Below are the elastic constant C33, maximum zone-centre phonon frequency without LO shift and elastic constant C13 of 9 crystals that contain cadmium, all computed with Stillinger-Weber using LAMMPS.

```
crystal,C33 (GPa),"max. phonon at Γ, no LO shift (cm⁻¹)",C13 (GPa)
Zn5CdSe2S4 (P3m1),138,455,56
Zn2CdHgS4 (R3m),130,451,56
Cd6TeSe3S2 (P31m),102,356,30
CdHg7Te2S6 (P3m1),96,359,43
Cd2HgSeS2 (I-4m2),95,358,44
ZnCd2Te2Se (I-4m2),73,266,36
Cd2Hg2Te3Se (P3m1),72,204,30
ZnCd2Hg3Te6 (P3m1),69,260,30
ZnCd2HgTe4 (P-4m2),63,258,35
```

Crystals with a higher elastic constant C33 mostly have a higher maximum zone-centre phonon frequency without LO shift as well. Not all crystals follow this. Cd6TeSe3S2 has a higher elastic constant C33 than CdHg7Te2S6 (102 GPa against 96 GPa) but a lower maximum zone-centre phonon frequency without LO shift (356 cm⁻¹ against 359 cm⁻¹).

These calculations say nothing about whether each crystal can be made, and some of them have only been proposed on paper.